Below are 7 crystals that contain oxygen with their band gap and formation energy. All values were calculated with PBE using SIESTA.

| crystal | band gap (eV) | formation energy (eV/atom) |
|---|---|---|
| KLaPdO3 (C2/m) | 0.321 | -2.06 |
| MoSiO5 (Amm2) | 0.000 | -1.91 |
| ZnIn2SnO6 (P-6m2) | 0.000 | -1.37 |
| Zr2SiGeO8 (Pmmm) | 1.154 | -2.56 |
| Mg3ZnO4 (Imm2) | 2.463 | -2.40 |
| Zn5CuO6 (P3m1) | 0.000 | -1.39 |
| AlBiO3 (cubic perovskite) | 1.474 | -2.05 |

The formation energy and the band gap broadly run in opposite directions: crystals with a higher formation energy generally have a smaller band gap. Mg3ZnO4 and Zr2SiGeO8 run against this: Mg3ZnO4 has the higher formation energy (-2.40 eV/atom against -2.56 eV/atom), yet its band gap is larger, 2.463 eV against 1.154 eV. With formation energy values of -2.06 eV/atom and -2.05 eV/atom, KLaPdO3 and AlBiO3 are nearly matched, while their band gap values of 0.321 eV and 1.474 eV are not.